**Point defects in crystals that contain aluminium: calculated maximum gap near the Fermi level and change in volume per atom**

Using PBEsol in the unnamed plane-wave code, we calculate the maximum gap near the Fermi level and change in volume per atom for each of 18 point defects in crystals that contain aluminium. The table shows the values.

```
crystal	crystal structure	defect	max. gap near the Fermi level (eV)	change in volume (%)
Al6Ge5	R-3c	Ga-doped, cell of 66 atoms	0.233	-0.039
AlIn3P4	P-42m	12.5% Se, −2.4% biaxial strain in the (001) plane	0.833	2.069
AlGaAsP	Pm	Sb-doped, cell of 48 atoms	1.055	1.464
AlGaIn2P4	Cm	Zn-doped, −2% biaxial strain in the (001) plane, cell of 32 atoms	1.272	0.126
Al2InAsP2	P3m1	Te-doped, cell of 54 atoms	1.274	1.003
TaAlO4	C2/m	P-doped, cell of 36 atoms	1.319	4.209
Al4SnO8	C2/m	12.5% Pb	1.565	7.655
Mg2AlAgTe4	I-42m	S-doped, cell of 40 atoms	1.636	-1.923
YAlO3	R32	Sn-doped, cell of 40 atoms	2.153	2.458
AlN	wurtzite	4.17% Pb, +1% biaxial strain in the (0001) plane	2.173	1.732
Al2Ga2GeO8	C2/m	Cl-doped, cell of 26 atoms	2.447	4.359
Al2O3	C2/m	P-doped, cell of 60 atoms	2.566	2.167
Al2GaInO6	Cm	Si-doped, cell of 40 atoms	2.668	-2.367
LiAlO2	P4_12_12	Sn-doped, cell of 32 atoms	2.868	4.344
Al2SiGeO7	Cm	14.3% F	3.205	30.707
Sc2AlInO6	R3	Si-doped, cell of 40 atoms	3.331	0.576
SrAl4O7	C2/c	Cd-doped, cell of 48 atoms	3.613	2.072
AlPO4	I-4	20% Si, −1.5% biaxial strain in the (001) plane	5.544	-0.335
```

- The change in volume per atom is largest for Al2SiGeO7 with 14.3% F, at 30.707 %, and smallest for Si-doped Al2GaInO6, at −2.367 %.
- The change in volume per atom does not follow the maximum gap near the Fermi level in any clear way in this set.
- Among the crystals that contain germanium, 3 in all, the mean change in volume per atom is 11.676 %. For the rest it is 1.683 %.